### Data on outward shift of the neighbours, defect formation energy and density of states near the Fermi level for point defects in crystals that contain selenium

Calculations with rVV10 in the unnamed plane-wave code gave the outward shift of the neighbours, defect formation energy and density of states near the Fermi level shown here for 12 point defects in crystals that contain selenium.

\begin{tabular}{lrrrrr}
\hline
crystal & crystal structure & defect & mean outward shift of neighbours (Å) & defect formation energy (eV) & DOS within 0.4 eV of the Fermi level (states/eV per atom) \\
\hline
HfPtTe2Se2 & P3m1 & Hf vacancy, cell of 23 atoms & 0.02 & 4.02 & 0.42 \\
Hf4TiSe10 & P-3m1 & Se vacancy (site 5 of 5), cell of 44 atoms & 0.30 & 3.45 & 0.34 \\
AuSe & C2/m & Se vacancy (site 1 of 2), cell of 23 atoms & -0.28 & 1.45 & 0.26 \\
Pt5Te2Se8 & P-3m1 & Se-on-Pt antisite (site 2 of 3), cell of 45 atoms & 0.15 & 1.40 & 0.33 \\
PdSe2 & Pa-3 & Se-on-Pd antisite, cell of 24 atoms & 0.15 & 1.11 & 0.56 \\
W2Mo2Te7Se & Pm & W vacancy (next to 1 Se, 5 Te and 2 W), cell of 23 atoms & 0.03 & 1.06 & 0.48 \\
PdPtSe4 & P2/m & Pd-on-Se antisite (next to 2 Pd and 1 Pt), cell of 24 atoms & -0.04 & 0.64 & 0.36 \\
SnPbTeSe2 & R3m & Te vacancy, cell of 34 atoms & 0.26 & 0.58 & 0.53 \\
MnSb2Se4 & C2/m & Mn vacancy (site 2 of 2), cell of 27 atoms & 0.01 & 0.56 & 0.24 \\
Sn2TeSeS2 & P1 & Te vacancy (site 1 of 2), cell of 23 atoms & 0.00 & 0.45 & 0.27 \\
MoSnSe2S2 & P3m1 & Se-on-Sn antisite (next to 6 Se), cell of 36 atoms & 0.05 & 0.08 & 0.24 \\
TiPt2SnSe8 & P3m1 & Ti-on-Pt antisite (site 1 of 2), cell of 36 atoms & 0.04 & -1.44 & 0.38 \\
\hline
\end{tabular}

Of all entries, the Hf vacancy in HfPtTe2Se2 has the highest defect formation energy, 4.02 eV, and the Ti-on-Pt antisite in TiPt2SnSe8 the lowest defect formation energy, −1.44 eV. A relation between density of states near the Fermi level and defect formation energy cannot be made out from these values. Splitting the table into the 4 crystals that contain tin and the rest gives a mean defect formation energy of −0.08 eV for the first group and 1.71 eV for the second.